The table lists change in volume per atom, distance to the site's neighbours and density of states near the Fermi level for 7 point defects in crystals that contain nitrogen. All values are calculated with PBEsol in the unnamed plane-wave code.

```
crystal     crystal structure                      defect  change in volume (%)  mean distance to neighbours (Å)  DOS within 0.4 eV of the Fermi level (states/eV per atom)
WMoN2                    P3m1  Cl-doped, cell of 32 atoms                 2.841                           2.3161                                                      0.434
W4MoN5                   Amm2                    12.5% Zr                 1.550                           2.2213                                                      0.469
Hf2Ti5N7                 C2/m                     7.14% C                 0.440                           2.1276                                                      0.370
Nb4N3                  I4/mmm   C-doped, cell of 35 atoms                 0.430                           2.1599                                                      0.416
HfTi2CN2                 Imm2  Mo-doped, cell of 30 atoms                 0.203                           2.2060                                                      0.334
Ti2CN                    R-3m                     14.3% O                -0.204                           2.1883                                                      0.323
Zr2HfTi2N5               C2/m                      25% Ta                -1.291                           2.1947                                                      0.383
```

Of all entries, Cl-doped WMoN2 has the largest change in volume per atom and Zr2HfTi2N5 with 25% Ta the smallest change in volume per atom, with 2.841 % and -1.291 %. On the whole, the larger the change in volume per atom, the higher the density of states near the Fermi level. For Mo-doped HfTi2CN2 the change in volume per atom is larger than for Zr2HfTi2N5 with 25% Ta (0.203 %, -1.291 %), but the density of states near the Fermi level is lower (0.334 states/eV per atom, 0.383 states/eV per atom). Crystals that contain titanium (4 of them) average -0.213 % in change in volume per atom, against 1.607 % for the others.